Calculated Young's modulus, mean nearest-neighbour distance and elastic constant C12 for crystals of space group P4_2/mnm

This table holds calculated values of Young's modulus, mean nearest-neighbour distance and elastic constant C12 for 10 crystals of space group P4_2/mnm. The calculations used PBEsol and were run in the unnamed code. No calculation was needed for the mean atomic mass, which follows from the formula.

```
crystal  Young's modulus (GPa)  mean atomic mass (u)  mean nearest-neighbour distance (Å)  C12 (GPa)
MgBi2O6                 164.64                 59.81                               2.0891      112.9
ZnO                      93.03                 40.69                               1.9370      105.5
MgSb2O6                 243.65                 40.42                               2.0002      144.8
LuCo4P2                 287.90                 67.52                               2.3043      171.8
MgO                      98.38                 20.15                               1.9557       96.2
NbNi4P2                 257.63                 55.66                               2.2544      164.5
MgCu4P2                 129.16                 48.63                               2.3387       78.4
CdO                      38.89                 64.20                               2.1563       80.6
LuPt4P2                 136.28                145.32                               2.4134      179.5
ZrO2                    246.94                 41.07                               2.0974      182.7
```

The table shows a tendency for the elastic constant C12 to rise along with the Young's modulus. Compare MgSb2O6 and LuPt4P2: the Young's modulus is 243.65 GPa for MgSb2O6 and 136.28 GPa for LuPt4P2, while the elastic constant C12 is 144.8 GPa and 179.5 GPa. Against the tendency, the elastic constant C12 of MgSb2O6 is lower. LuCo4P2 and ZrO2 do not follow the tendency either. LuCo4P2 reaches the higher Young's modulus of the two (287.90 GPa against 246.94 GPa), yet its elastic constant C12 (171.8 GPa) is lower than that of ZrO2 (182.7 GPa). Among the 4 crystals that contain magnesium, the elastic constant C12 averages 108.1 GPa. Outside this group the average is 147.4 GPa.